Calculated Debye temperature, shear modulus and bulk modulus of 9 crystals of two elements. Method MS2, program VASP 6.6.1.

```json
[
  {"crystal": "InSb", "structure": "zinc blende", "elastic Debye temperature (K)": 184.18, "shear modulus (GPa)": 18.4, "bulk modulus (GPa)": 42.66},
  {"crystal": "PbSe", "structure": "rock salt", "elastic Debye temperature (K)": 206.66, "shear modulus (GPa)": 30.2, "bulk modulus (GPa)": 54.48},
  {"crystal": "InAs", "structure": "zinc blende", "elastic Debye temperature (K)": 221.63, "shear modulus (GPa)": 22.8, "bulk modulus (GPa)": 55.79},
  {"crystal": "GaAs", "structure": "zinc blende", "elastic Debye temperature (K)": 312.93, "shear modulus (GPa)": 37.9, "bulk modulus (GPa)": 71.97},
  {"crystal": "AlNi", "structure": "CsCl type", "elastic Debye temperature (K)": 537.51, "shear modulus (GPa)": 81.9, "bulk modulus (GPa)": 178.72},
  {"crystal": "GaN", "structure": "wurtzite", "elastic Debye temperature (K)": 632.76, "shear modulus (GPa)": 113.9, "bulk modulus (GPa)": 189.35},
  {"crystal": "AlRh", "structure": "CsCl type", "elastic Debye temperature (K)": 506.31, "shear modulus (GPa)": 106.2, "bulk modulus (GPa)": 216.41},
  {"crystal": "HfN", "structure": "rock salt", "elastic Debye temperature (K)": 505.71, "shear modulus (GPa)": 165.9, "bulk modulus (GPa)": 294.76},
  {"crystal": "TaC", "structure": "rock salt", "elastic Debye temperature (K)": 584.72, "shear modulus (GPa)": 226.4, "bulk modulus (GPa)": 348.02}
]
```

Debye temperature and shear modulus tend to rise together in this table. Against the trend, AlNi has a higher Debye temperature than HfN, 537.51 K against 505.71 K, while its shear modulus of 81.9 GPa is lower than the 165.9 GPa of HfN. Crystals that have the zinc-blende structure (3 of them) average 239.58 K in Debye temperature, against 495.61 K for the others.